### Crystals of three elements: mean nearest-neighbour distance, shear modulus and elastic constant C44

This table contains 13 crystals of three elements. Their mean nearest-neighbour distance, shear modulus and elastic constant C44 were not taken from experiment but calculated with MACE-MPA-0 in MACE.

```
crystal	mean nearest-neighbour distance (Å)	shear modulus (GPa)	C44 (GPa)
K4TeSe (R-3m)	3.394	7	8
SrCd2Bi2 (P-3m1)	3.088	7	3
PtRuW6 (P4/mmm)	2.782	40	51
In5As4P (I-4m2)	2.655	22	32
Lu2PN (P4/mmm)	2.588	90	80
NbAlFe2 (Heusler)	2.566	128	144
MnFeCo (I4mm)	2.467	66	127
DyYN2 (P4/mmm)	2.455	120	123
Cu4AsP (P4mm)	2.416	26	16
CoMoSi (P-62m)	2.376	109	173
Zn6CuO7 (R3m)	1.996	35	28
Si7SnC8 (F-43m)	1.914	137	189
MgSiO3 (R3c)	1.820	134	120
```

The highest elastic constant C44 in the table is found for Si7SnC8 (189 GPa), the lowest for SrCd2Bi2 (3 GPa). The elastic constant C44 and the shear modulus largely increase together: the higher the shear modulus, the higher the elastic constant C44 in most cases.

An exception to this tendency is MgSiO3: its shear modulus is higher than that of CoMoSi (134 GPa against 109 GPa), yet its elastic constant C44 is lower (120 GPa against 173 GPa). The average elastic constant C44 differs between the 3 crystals that contain silicon (161 GPa) and the rest of the table (61 GPa).